Crystals that contain nitrogen: elastic constant C33, elastic constant C11 and Poisson's ratio

Here we compare elastic constant C33, elastic constant C11 and Poisson's ratio for 11 crystals that contain nitrogen. The values come from calculations with optB88-vdW, run in CP2K.

\begin{tabular}{lrrrr}
\hline
crystal & structure & C33 (GPa) & C11 (GPa) & Poisson's ratio \\
\hline
YGaN2 & P-4m2 & 158.8 & 209.2 & 0.381 \\
Al2PN & P3m1 & 256.4 & 191.5 & 0.257 \\
NbN & NiAs type & 752.0 & 455.6 & 0.263 \\
GeSnN2 & R-3m & 212.4 & 253.7 & 0.266 \\
GaN & wurtzite & 354.5 & 316.2 & 0.251 \\
TaN & NiAs type & 799.4 & 527.0 & 0.243 \\
HfTiCN & P4/mmm & 623.3 & 491.1 & 0.197 \\
HgSiPN & P3m1 & 219.5 & 137.7 & 0.299 \\
Hf2CN4 & P-3m1 & 334.0 & 233.1 & 0.412 \\
HfGeN2 & R-3m & 322.5 & 328.6 & 0.241 \\
ZrGeN2 & R-3m & 308.2 & 307.2 & 0.241 \\
\hline
\end{tabular}

Elastic constant C11 and Poisson's ratio tend to move in opposite directions. Where the elastic constant C11 is higher, the Poisson's ratio is mostly lower. Take NbN and ZrGeN2. NbN has the higher elastic constant C11, 455.6 GPa against 307.2 GPa. But its Poisson's ratio is higher, 0.263 against 0.241. Hf2CN4 has the highest Poisson's ratio in the table, at 0.412. HfTiCN has the lowest Poisson's ratio, at 0.197.